The shear modulus, longitudinal speed of sound and bulk modulus given below for 12 crystals of space group P4/nmm come from calculations with EAM in LAMMPS.

```
crystal  shear modulus (GPa)  longitudinal speed of sound (km/s)  bulk modulus (GPa)
WMo                   138.58                                 5.7               291.4
CoNiPt4                68.34                                 4.3               244.0
CoPt                   66.15                                 4.3               218.0
CoNiPt                 56.40                                 4.3               192.1
CoNiPd4                55.47                                 4.8               182.8
NiPd                   51.32                                 4.7               159.3
TiCuW                  72.05                                 4.8               145.9
CoCu                   57.06                                 4.9               135.8
CoAg                   45.99                                 4.5               135.4
Ti2CoCu                34.97                                 5.1               117.2
Cu2Ag3                 29.35                                 3.9               113.1
AgPb                   14.62                                 2.7                58.9
```

Of all the crystals listed, WMo has the highest bulk modulus (291.4 GPa) and AgPb the lowest (58.9 GPa). There is a general tendency for the bulk modulus to be higher where the shear modulus is higher. TiCuW and CoNiPt go against this tendency: with a shear modulus of 72.05 GPa, TiCuW exceeds CoNiPt (56.40 GPa) in this respect, yet its bulk modulus, 145.9 GPa, is lower than that of CoNiPt, 192.1 GPa. For the 3 crystals that contain silver, the mean bulk modulus comes to 102.5 GPa, and for the rest it comes to 187.4 GPa.